## A survey of maximum shift of a host atom and gap between filled and empty levels in tin interstitials in crystals that contain tin

Using the unnamed code with PBE, the maximum shift of a host atom and gap between filled and empty levels were calculated for 7 tin interstitials in crystals that contain tin, and the results are gathered in the table.

```
crystal     crystal structure                             defect  max. shift of a host atom (Å)  gap between filled and empty levels (eV)
SiSn3                   P-4m2  Sn interstitial, cell of 33 atoms                          2.946                                      0.00
SnO2                 P4_2/nmc  Sn interstitial, cell of 25 atoms                          0.387                                      0.00
Zr2Sn2SeS7                 Cm  Sn interstitial, cell of 25 atoms                          0.354                                      0.00
Si2Ge3Sn                   Cm  Sn interstitial, cell of 37 atoms                          2.541                                      0.00
SnC                    P6_3mc  Sn interstitial, cell of 37 atoms                          1.769                                      0.27
ZnCdGeSnO6                 R3  Sn interstitial, cell of 41 atoms                          2.905                                      1.12
Si3Ge2SnN8                 Pm  Sn interstitial, cell of 43 atoms                          2.387                                      1.47
```

No obvious connection between the gap between filled and empty levels and the maximum shift of a host atom emerges from these values. At one end of the range sits the Sn interstitial in SiSn3, with a maximum shift of a host atom of 2.946 Å. At the other end is the Sn interstitial in Zr2Sn2SeS7, with 0.354 Å.